Using VASP with PBE, we calculated the density, formation energy and volume per atom of 10 crystals that contain aluminium, and the results are collected in the table. The mean atomic mass needs no calculation beyond the formula itself. PBE usually gives volumes slightly larger than measured, and so densities slightly too low.

\begin{tabular}{lrrrrr}
\hline
crystal & structure & mean atomic mass (u) & density (g/cm³) & formation energy (eV/atom) & volume per atom (Å³) \\
\hline
AlRuO3 & cubic perovskite & 35.2 & 5.753 & -1.086 & 10.2 \\
Ti4AlN5 & C2/m & 28.8 & 5.101 & -1.589 & 9.4 \\
Ba2VAlO6 & P4/mmm & 44.9 & 5.982 & -2.680 & 12.5 \\
AlIn2SbN2 & I-4m2 & 67.7 & 5.960 & -0.215 & 18.9 \\
Al7CoW4 & Imm2 & 81.9 & 9.144 & -0.007 & 14.9 \\
Al3GaAs2N6 & P3m1 & 32.0 & 4.121 & -0.389 & 12.9 \\
Cs2LiAlI6 & P4/mmm & 106.1 & 4.212 & -1.168 & 41.8 \\
Al4CuIr & P4/mmm & 60.6 & 5.903 & -0.360 & 17.1 \\
AlIn2Sb2P & Cm & 88.5 & 4.831 & -0.164 & 30.4 \\
Al10WMo & P312 & 45.8 & 4.916 & -0.203 & 15.5 \\
\hline
\end{tabular}

Cs2LiAlI6 has the largest volume per atom in the table, at 41.8 Å³, and Ti4AlN5 the smallest, at 9.4 Å³. As a rule, though not always, the entries with a higher mean atomic mass also show a larger volume per atom. For Al7CoW4 (mean atomic mass 81.9 u, volume per atom 14.9 Å³) and Al4CuIr (mean atomic mass 60.6 u, volume per atom 17.1 Å³), the tendency fails: the higher mean atomic mass belongs to Al7CoW4, yet its volume per atom is smaller.